Here are 10 films with (010) faces that contain oxygen with their band gap and ionisation energy. The values come from WC calculations run in SIESTA. All structures come from an earlier relaxation with PBE.

```
crystal         crystal structure    film  band gap (eV)  ionisation energy (eV)
AlInCu2O4(010)               C2/m   7.7 Å            0.3                   4.787
NaCuO2(010)                  C2/m   6.9 Å            0.4                   4.090
Bi4PClO4(010)                C2/m   7.8 Å            1.0                   4.481
Ge2N2O(010)                Cmc2_1  11.7 Å            1.6                   6.597
Mg2ZnCdO4(010)                 Cm   6.7 Å            1.8                   5.564
Mg2ZnO3(010)                 Immm   8.6 Å            2.6                   5.019
ZrHfO4(010)                  Cmmm  10.4 Å            2.8                   6.812
SiGeO4(010)                    Pc  21.4 Å            2.8                   7.882
ZrGeO4(010)                P2_1/m   7.4 Å            3.2                   7.018
HfTiO4(010)                P2_1/m   7.3 Å            3.4                   7.338
```

The ionisation energy runs from 4.090 eV for NaCuO2(010) up to 7.882 eV for SiGeO4(010). There is a rough trend. A higher ionisation energy usually comes with a larger band gap.

Compare Ge2N2O(010) and Mg2ZnO3(010): Ge2N2O(010) has an ionisation energy of 6.597 eV and Mg2ZnO3(010) one of 5.019 eV, so Ge2N2O(010) has the higher ionisation energy. Its band gap is smaller, though: 1.6 eV for Ge2N2O(010), 2.6 eV for Mg2ZnO3(010). For the 3 crystals that contain germanium, the ionisation energy averages 7.166 eV. The others average 5.442 eV.